The table lists the density of states near the Fermi level and work function of 12 films with (001) faces, calculated with LDA in CP2K. Relaxation of the crystal structures was done first, with r2SCAN.

| crystal | crystal structure | film | DOS within 0.2 eV of the Fermi level (states/eV per atom) | work function (eV) |
|---|---|---|---|---|
| NiSbS(001) | P2_13 | 11.7 Å | 0.5 | 4.83 |
| NiSi(001) | P2_13 | 6.7 Å | 0.4 | 4.78 |
| ScAs(001) | rock salt | 10.8 Å | 0.1 | 4.56 |
| In(001) | I-43d | 3.9 Å | 1.1 | 4.47 |
| In2Ni3Sb2(001) | C2/m | 5.0 Å | 0.6 | 4.44 |
| TiAl2(001) | I4_1/amd | 6.0 Å | 0.4 | 4.38 |
| ZrC(001) | rock salt | 9.3 Å | 0.2 | 4.35 |
| Zr2Cu(001) | I4/mmm | 22.1 Å | 1.1 | 4.26 |
| CaBi2(001) | Cmcm | 6.8 Å | 1.0 | 4.20 |
| MgZn2(001) | C2/c | 7.2 Å | 0.3 | 3.97 |
| CaAg(001) | Cmcm | 18.3 Å | 0.6 | 3.29 |
| YSe(001) | rock salt | 14.2 Å | 0.4 | 3.23 |

Of the crystals listed, NiSbS(001) has the largest work function, at 4.83 eV, and YSe(001) the smallest, at 3.23 eV. The work function and the density of states near the Fermi level vary here without a clear connection. The work function hardly separates In(001) from In2Ni3Sb2(001) (4.47 eV against 4.44 eV), while the density of states near the Fermi level does (1.1 states/eV per atom against 0.6 states/eV per atom).